Table 1 lists the maximum atomic spin moment, mean nearest-neighbour distance and density of 7 crystals that contain palladium, calculated at the PBE level with VASP.

| crystal | structure | max. spin moment of an atom (μB) | mean nearest-neighbour distance (Å) | density (g/cm³) |
|---|---|---|---|---|
| FePd2Pt | Fmmm | 3.16 | 2.71 | 13.085 |
| FePd3 | Fm-3m | 3.31 | 2.68 | 10.462 |
| Fe2PdPt | P4mm | 2.90 | 2.62 | 12.349 |
| Mn2Co3Pd3 | P-4m2 | 3.75 | 2.59 | 9.371 |
| FeCoNiPd | Pmmm | 2.90 | 2.56 | 9.428 |
| Fe7Pd | Im-3m | 2.69 | 2.52 | 8.371 |
| CoPd5SiGe2 | Pm | 1.11 | 2.46 | 9.512 |

There is a clear tendency for the density to be higher in crystals whose mean nearest-neighbour distance is larger. For Mn2Co3Pd3 and CoPd5SiGe2, the trend does not hold: the mean nearest-neighbour distance is 2.59 Å for Mn2Co3Pd3 and 2.46 Å for CoPd5SiGe2, whereas the density is 9.371 g/cm³ and 9.512 g/cm³, respectively, so the density of Mn2Co3Pd3 is lower. The density ranges from 8.371 g/cm³ for Fe7Pd to 13.085 g/cm³ for FePd2Pt. A mean density of 9.437 g/cm³ is found for the 3 crystals that contain cobalt, and one of 11.067 g/cm³ for all others.